Results for crystals that contain oxygen: effective hole mass and band gap

The following 12 crystals that contain oxygen were calculated with mBJ in VASP 6.6.1, and the table gives their effective hole mass and band gap. The input structures were relaxed with LDA prior to this work. The mean atomic mass is not a calculated quantity. It follows directly from the chemical formula.

| crystal | hole mass (mₑ) | band gap (eV) | mean atomic mass (u) |
|---|---|---|---|
| TaAlSn2O6 (P4/mmm) | 0.4 | 1.724 | 54.1 |
| SrCaPb2O6 (I-42m) | 0.7 | 0.845 | 63.8 |
| ZrSnPb2O6 (R3m) | 0.9 | 4.043 | 72.0 |
| SrCaHf2O6 (I-42m) | 1.2 | 5.852 | 58.1 |
| AlGaO3 (R3c) | 1.7 | 6.178 | 28.9 |
| SiGeSn2O8 (C2/m) | 1.7 | 3.361 | 38.8 |
| Hf2SiGeO8 (C2/m) | 2.0 | 3.552 | 48.8 |
| Zr2SiGeO8 (C2/m) | 2.1 | 2.803 | 34.3 |
| Li2HfMoO6 (R-3) | 2.4 | 2.987 | 38.4 |
| Sr3P2O8 (R-3m) | 2.4 | 7.626 | 34.8 |
| AlInO3 (R3c) | 3.1 | 4.552 | 38.0 |
| Ca2MgCdSi4O12 (C2) | 3.5 | 6.458 | 26.1 |

Of the crystals listed, Ca2MgCdSi4O12 has the largest effective hole mass, at 3.5 mₑ, and TaAlSn2O6 the smallest, at 0.4 mₑ. In general, the mean atomic mass is lower where the effective hole mass is larger. The relation is a tendency, not a rule. Li2HfMoO6 and AlGaO3 do not follow this tendency. Li2HfMoO6 has the larger effective hole mass (2.4 mₑ against 1.7 mₑ), but its mean atomic mass (38.4 u) is higher than that of AlGaO3 (28.9 u). Splitting the table by whether the crystals contain tin gives mean effective hole masses of 1.0 mₑ for those 3 crystals and 2.1 mₑ for the others.